### Calculated lattice parameter a and band gap for crystals of space group P-3m1

The table lists lattice parameter a and band gap for 7 crystals of space group P-3m1, calculated with r2SCAN+rVV10 in the unnamed code.

```
crystal,a (Å),band gap (eV)
Ta2N,3.07,0.00
La2PI2,4.32,0.00
W2C,3.04,0.00
NiTe2,3.85,0.00
CuI,4.09,2.09
Li2O,3.07,2.40
MgO2H2,3.13,5.25
```

In this set, the lattice parameter a does not follow the band gap in any clear way. Of the crystals listed, La2PI2 has the largest lattice parameter a (4.32 Å) and W2C the smallest lattice parameter a (3.04 Å).